## Computed lattice parameter a and density of states near the Fermi level, crystals of space group Pmmm that contain sulfur

The data set covers 9 crystals of space group Pmmm that contain sulfur. Their lattice parameter a and density of states near the Fermi level are computed values, from r2SCAN calculations run in VASP. Please note that the mean atomic mass is fixed by the formula alone and is not one of the calculated quantities.

| crystal | a (Å) | mean atomic mass (u) | DOS within 0.2 eV of the Fermi level (states/eV per atom) |
|---|---|---|---|
| Ge3SnS4 | 3.88 | 58.10 | 0.0 |
| Mg2Cd2TeS3 | 3.91 | 62.15 | 0.1 |
| Zn2Cd2TeS3 | 3.86 | 72.42 | 0.1 |
| Cd2Ge2TeS3 | 3.95 | 74.23 | 0.1 |
| Cd2Sn2TeS3 | 4.06 | 85.75 | 0.2 |
| Cd4TeSeS2 | 4.02 | 90.04 | 0.1 |
| Ba2AuSbS4 | 4.24 | 90.20 | 0.2 |
| CdHg2SnS4 | 3.95 | 95.07 | 0.2 |
| Hg4TeSeS2 | 4.04 | 134.13 | 0.4 |

Of the crystals listed, Zn2Cd2TeS3 has the smallest lattice parameter a (3.86 Å) and Ba2AuSbS4 the largest (4.24 Å). Sorting the table by lattice parameter a shows that the density of states near the Fermi level is mostly higher where the lattice parameter a is larger, though not in every case. Ba2AuSbS4 and Hg4TeSeS2 go against this tendency. The lattice parameter a of Ba2AuSbS4 is larger (4.24 Å compared with 4.04 Å), but its density of states near the Fermi level, at 0.2 states/eV per atom, is lower than the 0.4 states/eV per atom of Hg4TeSeS2.